We report calculated band gaps for 9 crystals that contain zinc. Calculations used PBE+D3 in CP2K 2026.2. Geometries were taken from a preceding PBE relaxation. Unlike the other columns, the mean atomic mass follows from the chemical formula rather than from calculation.

| crystal | band gap (eV) | mean atomic mass (u) |
|---|---|---|
| Mg6Zn2CN (P4/mmm) | 0.00 | 30.26 |
| Mg6Zn2AlN (P4/mmm) | 0.00 | 31.76 |
| Mg2ZnCdO4 (Imm2) | 0.62 | 36.30 |
| CaZn2As2 (P-3m1) | 0.41 | 64.14 |
| Zn2GaIn3O8 (R-3m) | 1.25 | 48.07 |
| ZnIn2Se4 (I-42m) | 0.82 | 87.27 |
| MgZnF4 (P-42_1m) | 4.63 | 27.61 |
| ZnSiN2 (P3m1) | 0.63 | 30.37 |
| MgZn2HgS4 (P3m1) | 0.91 | 60.49 |

For the subset of 3 crystals that contain nitrogen, the mean band gap is 0.21 eV. For the remaining crystals it is 1.44 eV. Mean atomic mass varies independently of band gap across the listed crystals, as far as the table shows.

The band gaps reported here, obtained with PBE+D3, are likely smaller than measured values.